# Computed density and elastic constant C44 for crystals that contain magnesium

Calculations with PBEsol, carried out in VASP, provide the density and elastic constant C44 of the 12 crystals that contain magnesium listed below.

```
crystal              density (g/cm³)  C44 (GPa)
Ba2MgTeO6 (Fm-3m)              6.524         96
Lu2MgGa (Heusler)              8.430         64
MgAg2 (cubic Laves)            7.067         40
MgSnPbTe3 (P3m1)               6.713         34
MgZnAl4Te8 (F-43m)             5.198         32
MgCdSe2 (I-42d)                4.507         22
Mg3Bi (Cu3Au type)             4.928         20
Mg2AgSb (Heusler)              5.521         19
MgHgSe2 (P-6m2)                6.017         16
Li2MgPb (P6_3/mmc)             4.617         14
Mg3GaP (Pm-3m)                 2.537         13
Mg3Te2Se (P3m1)                3.652         11
```

The highest elastic constant C44 in the table belongs to Ba2MgTeO6 (96 GPa). The lowest belongs to Mg3Te2Se (11 GPa). The data indicate that elastic constant C44 and density tend to increase together. A higher elastic constant C44 is mostly accompanied by a higher density. One exception is MgCdSe2, compared with MgHgSe2. Although the elastic constant C44 of MgCdSe2 is higher (22 GPa against 16 GPa), its density (4.507 g/cm³) is lower than that of MgHgSe2 (6.017 g/cm³).